### Minimum direct gap, mean nearest-neighbour distance and ionisation energy of films with (010) faces

Here 20 films with (010) faces appear with their minimum direct gap, mean nearest-neighbour distance and ionisation energy, each computed with PBEsol using VASP.

| crystal | crystal structure | film | minimum direct gap (eV) | mean nearest-neighbour distance (Å) | ionisation energy (eV) |
|---|---|---|---|---|---|
| ZrHfO4(010) | Pc | 15.1 Å | 3.56 | 2.0583 | 7.1 |
| TaInO4(010) | P2/c | 17.4 Å | 3.20 | 1.9585 | 7.0 |
| Zn4SeS3(010) | Cm | 3.8 Å | 3.05 | 2.2551 | 6.2 |
| MgZn2CdS4(010) | Cm | 3.9 Å | 2.98 | 2.2866 | 6.3 |
| ZrTiPb2O6(010) | Amm2 | 8.0 Å | 2.79 | 2.0174 | 5.5 |
| TiO2(010) | Pbcn | 11.0 Å | 2.65 | 1.8444 | 7.2 |
| Zn5SeS4(010) | Cm | 7.7 Å | 2.35 | 2.2809 | 6.0 |
| Mg2ZnHgSe4(010) | Cm | 4.2 Å | 2.34 | 2.4477 | 6.1 |
| NbGaO4(010) | Cmmm | 13.4 Å | 1.89 | 1.9418 | 7.2 |
| Ga2In2As3P(010) | Cm | 4.1 Å | 1.76 | 2.4127 | 5.3 |
| AlGa3InAs5(010) | Imm2 | 4.1 Å | 1.31 | 2.4214 | 5.1 |
| Zn3CdO4(010) | Cm | 5.0 Å | 1.30 | 1.9298 | 5.9 |
| Sc2S3(010) | C2/m | 16.4 Å | 1.06 | 2.5027 | 5.4 |
| ZnCdSnO4(010) | – | 10 Å, Zn at the surface | 1.03 | 2.0392 | 6.8 |
| GaIn4As4P(010) | Imm2 | 4.2 Å | 0.89 | 2.5204 | 5.0 |
| Pb5Te3Se2(010) | C2/m | 12.6 Å | 0.86 | 2.9569 | 4.5 |
| Pb2TeS(010) | C2/m | 17.6 Å | 0.76 | 2.8641 | 4.7 |
| Ag2Se(010) | Cmcm | 11.6 Å | 0.74 | 2.5120 | 5.1 |
| Mg3ZnO4(010) | C2/m | 4.5 Å | 0.67 | 2.0290 | 4.3 |
| Sn2TeS(010) | Cm | 6.4 Å | 0.30 | 2.6793 | 4.3 |

Crystals that contain tellurium (3 of them) reach a mean ionisation energy of 4.5 eV, against 6.0 eV for the rest. The table shows a tendency for the ionisation energy to increase with the minimum direct gap. ZrTiPb2O6(010) and ZnCdSnO4(010) go against this tendency: ZrTiPb2O6(010) has the larger minimum direct gap (2.79 eV against 1.03 eV), yet its ionisation energy is lower (5.5 eV against 6.8 eV). Zn4SeS3(010) and NbGaO4(010) form one more exception. Zn4SeS3(010) has the larger minimum direct gap, 3.05 eV against 1.89 eV, but the ionisation energy of Zn4SeS3(010), at 6.2 eV, is lower than the 7.2 eV we find for NbGaO4(010).